Calculated with LDA in Quantum ESPRESSO, the energy above the bulk and band gap of 9 sheets that contain selenium are summarized in the following table.

| crystal | form | energy above the bulk (J/m²) | band gap (eV) |
|---|---|---|---|
| PtSeS | 3 layers | 0.5 | 0.00 |
| TiNbSe | 2 layers | 0.4 | 0.00 |
| NbSe2 | 3 layers | 0.4 | 0.00 |
| MoSeS | 3 layers | 0.3 | 0.28 |
| ZrSeS | 2 layers | 0.2 | 0.41 |
| InSe | 3 layers | 0.2 | 0.73 |
| MoSe2 | 2 layers | 0.2 | 1.09 |
| Al2TeSe | 2 layers | 0.2 | 1.22 |
| WSe2 | 2 layers | 0.2 | 1.27 |

The 3 crystals that contain sulfur have a mean band gap of 0.23 eV, compared with 0.72 eV for the rest. There is a clear tendency for the band gap to be smaller in crystals whose energy above the bulk is higher.